The table below lists the electron affinity, ionisation energy and band gap of 14 films with (100) faces, all calculated with PBE in CP2K. All geometries were relaxed with PBEsol beforehand.

| crystal | crystal structure | film | electron affinity (eV) | ionisation energy (eV) | band gap (eV) |
|---|---|---|---|---|---|
| YSc4N5(100) | C2/m | 18.6 Å | 3.58 | 3.84 | 0.26 |
| ScTaO4(100) | Cmmm | 13.3 Å | 5.80 | 6.73 | 0.94 |
| SiO2(100) | Pna2_1 | 10.2 Å | 4.50 | 6.86 | 2.35 |
| RbTlO(100) | P4/nmm | 12.7 Å | 2.91 | 3.39 | 0.49 |
| In5P3N2(100) | Imm2 | 3.9 Å | 3.89 | 5.46 | 1.57 |
| BaHCl(100) | P4/nmm | 6.5 Å | 1.28 | 4.44 | 3.17 |
| HfTiO4(100) | C2/m | 10.0 Å | 3.96 | 5.96 | 2.00 |
| AlInO3(100) | C2/m | 6.3 Å | 4.14 | 6.79 | 2.65 |
| YSc2InN4(100) | I-4m2 | 6.9 Å | 2.83 | 3.72 | 0.89 |
| SnSiO4(100) | Pmn2_1 | 8.9 Å | 6.02 | 6.39 | 0.37 |
| Ag2S(100) | Cmcm | 7.0 Å | 4.20 | 5.03 | 0.83 |
| LaYV2O8(100) | I-4m2 | 10.9 Å | 4.29 | 7.07 | 2.78 |
| AlGa4As5(100) | I-4 | 18.0 Å | 4.00 | 4.95 | 0.95 |
| TiSiO4(100) | Pmn2_1 | 4.2 Å | 6.15 | 6.61 | 0.45 |

- The highest ionisation energy in the table belongs to LaYV2O8(100) (7.07 eV), the lowest ionisation energy to RbTlO(100) (3.39 eV).
- There is a rough trend that the ionisation energy is higher where the electron affinity is larger.
- TiSiO4(100) and LaYV2O8(100) go the other way. Although the electron affinity of TiSiO4(100) (6.15 eV) is larger than that of LaYV2O8(100) (4.29 eV), the ionisation energy of TiSiO4(100) (6.61 eV) is lower than that of LaYV2O8(100) (7.07 eV).